The table contains 11 crystals of space group R-3. For each crystal it shows the density and effective hole mass, calculated with PBE in VASP 6.6.1.

| crystal | density (g/cm³) | hole mass (mₑ) |
|---|---|---|
| La4Hf3O12 | 8.096 | 1.186 |
| La2HfPbO6 | 7.615 | 0.964 |
| La2TiPbO6 | 6.786 | 0.881 |
| La2ZrPbO6 | 6.651 | 0.945 |
| WSO6 | 6.298 | 2.804 |
| AgNbO3 | 5.936 | 2.269 |
| Sc2AlBiO6 | 5.531 | 2.506 |
| Y6MoO12 | 5.239 | 2.326 |
| CaPdBr6 | 4.328 | 2.957 |
| Li16Ta2N8O | 3.795 | 2.829 |
| Li16Nb2N8O | 2.692 | 2.931 |

- Among these crystals, the effective hole mass ranges from 0.881 mₑ for La2TiPbO6 to 2.957 mₑ for CaPdBr6.
- In general, the effective hole mass is smaller where the density is higher, although there are exceptions.
- The tendency does not hold for La4Hf3O12 and La2TiPbO6. For La4Hf3O12, the density is 8.096 g/cm³ and the effective hole mass is 1.186 mₑ. For La2TiPbO6, they are 6.786 g/cm³ and 0.881 mₑ. So La4Hf3O12 has the higher density but the larger effective hole mass.